Calculated formation energies for crystals of space group P6_3/mmc

Calculated data: formation energies of 8 crystals of space group P6_3/mmc. Method: PBEsol. Program: GPAW. The mean atomic mass is not a calculated result. It follows from the formula.

| crystal | formation energy (eV/atom) | mean atomic mass (u) |
|---|---|---|
| VB2 | -0.6670 | 24.19 |
| TiC | -0.6044 | 29.94 |
| CoNiSi | -0.5067 | 48.57 |
| CoPtSi | -0.4698 | 94.03 |
| Ta3SiC2 | -0.6078 | 99.16 |
| Ga3Hg | 0.0355 | 102.44 |
| Zr3Pt | -0.4230 | 117.19 |
| Au2Si | 0.1554 | 140.67 |

Formation energy ranges from -0.6670 eV/atom for VB2 to 0.1554 eV/atom for Au2Si. The formation energy follows the mean atomic mass in most cases. A higher mean atomic mass tends to mean a higher formation energy. Ta3SiC2 goes against this: its mean atomic mass is higher than that of CoNiSi (99.16 u against 48.57 u), yet its formation energy is lower (-0.6078 eV/atom against -0.5067 eV/atom).